# Crystals that contain germanium and their calculated elastic constant C44 and formation energy

For 10 crystals that contain germanium we calculated the elastic constant C44 and formation energy with PBEsol, using the unnamed plane-wave code, and the results are collected in the table below.

\begin{tabular}{lrrr}
\hline
crystal & structure & C44 (GPa) & formation energy (eV/atom) \\
\hline
Zr3GeO8 & I-42m & 30.9 & -3.083 \\
Hf2SiGeO8 & I-4 & 81.2 & -2.924 \\
ZrHfSiGeO8 & I-4 & 79.6 & -2.914 \\
LaCdGe & P6\_3mc & 47.7 & -0.581 \\
Al2GeSe & I-42d & 39.4 & -0.315 \\
TiWGe & I4mm & 99.6 & -0.263 \\
KGeSb & P6\_3mc & 15.1 & -0.246 \\
Be2GeSnAs4 & I-4 & 57.6 & -0.153 \\
MnZnGe & P4/nmm & 36.7 & -0.084 \\
GeSn & zinc blende & 38.7 & 0.029 \\
\hline
\end{tabular}

The highest elastic constant C44 in the table belongs to TiWGe, at 99.6 GPa, while KGeSb has the lowest, at 15.1 GPa. The formation energy does not follow the elastic constant C44 in any evident way here.